We computed the maximum atomic spin moment and degree of spin polarisation near the Fermi level of 9 crystals that contain oxygen with r2SCAN in the unnamed plane-wave code. The values are listed below. Unlike the other columns, the mean atomic mass does not come from the calculations but simply from the formula.

```
crystal                    mean atomic mass (u)  max. spin moment of an atom (μB)  degree of spin polarisation (%)
TaFePb2O6 (P4/mmm)                        74.72                              3.88                             51.3
Ba2Fe2Se2OF2 (I4/mmm)                     66.48                              3.47                            100.0
Sr2Fe2Se2OF2 (I4/mmm)                     55.43                              3.44                            100.0
NiAgO2 (P6_3/mmc)                         49.64                              0.98                            100.0
BaMnO3 (cubic perovskite)                 48.05                              2.58                             30.0
Ni3O (P6_322)                             48.02                              0.96                             84.9
MgCd2CoO4 (P3m1)                          46.51                              2.44                             91.1
MoO2 (rutile)                             42.65                              1.17                            100.0
YFeO3 (cubic perovskite)                  38.55                              3.12                             44.1
```

Knowing the degree of spin polarisation near the Fermi level of a crystal in this set tells one little about its mean atomic mass.